A table of tin-doped crystals with their density of states near the Fermi level and distance to the site's neighbours

The table below lists the density of states near the Fermi level and distance to the site's neighbours of 13 tin-doped crystals, as calculated with PBEsol in the unnamed plane-wave code.

\begin{tabular}{lrrrr}
\hline
crystal & crystal structure & defect & DOS within 0.4 eV of the Fermi level (states/eV per atom) & mean distance to neighbours (Å) \\
\hline
BaCu4As2 & R-3m & Sn-doped, cell of 28 atoms & 0.315 & 2.6420 \\
Co & hcp & Sn-doped, cell of 36 atoms & 0.986 & 2.5511 \\
HfN & rock salt & Sn-doped, cell of 54 atoms & 0.281 & 2.2500 \\
Al3Ni2 & P-3m1 & Sn-doped, cell of 30 atoms & 0.273 & 2.7384 \\
ZrTi4N5 & C2/m & Sn-doped, cell of 30 atoms & 0.389 & 2.1669 \\
AlInSbP & R3m & Sn-doped, cell of 28 atoms & 0.159 & 2.6763 \\
BaBiO3 & R-3 & Sn-doped, cell of 30 atoms & 0.118 & 2.0851 \\
TiAlCu2 & Heusler & Sn-doped, cell of 32 atoms & 0.495 & 2.6833 \\
AlPt & P2\_13 & Sn-doped, cell of 32 atoms & 0.235 & 2.8128 \\
La2BiO2 & I4/mmm & Sn-doped, cell of 25 atoms & 0.210 & 3.8926 \\
ZrHf2Ti2N5 & C2/m & Sn-doped, cell of 30 atoms & 0.339 & 2.2203 \\
FeGe2 & I4/mcm & Sn-doped, cell of 24 atoms & 0.569 & 2.9149 \\
Sc3InN & Pm-3m & Sn-doped, cell of 35 atoms & 0.476 & 3.1226 \\
\hline
\end{tabular}

For these crystals, knowing the density of states near the Fermi level tells us little about the distance to the site's neighbours. The largest distance to the site's neighbours in the table belongs to Sn-doped La2BiO2 (3.8926 Å), the smallest to Sn-doped BaBiO3 (2.0851 Å).